## Computed band gaps for crystals of space group P4mm

This table contains band gaps of 7 crystals of space group P4mm, computed at the LDA level with ABINIT 10.8.3. All structures had previously been relaxed using r2SCAN. The mean atomic mass is not a calculated result. It follows directly from the chemical formula.

```
crystal    mean atomic mass (u)  band gap (eV)
TiTaAlW                   109.9            0.0
TiAlWMo                    88.7            0.0
TiNbAlW                    87.9            0.0
CaTiPb2O6                  59.8            0.5
BaTiO3                     46.6            1.8
CaTi2PbO6                  43.9            2.0
BaCaTi2O6                  36.9            1.7
```

Averaged over the 4 crystals that contain oxygen, the band gap is 1.5 eV. The remaining crystals average 0.0 eV. Where the band gap is larger, the mean atomic mass is usually lower. An exception is seen for BaTiO3 and BaCaTi2O6: BaTiO3 has the larger band gap of the two (1.8 eV against 1.7 eV), yet its mean atomic mass is higher (46.6 u against 36.9 u).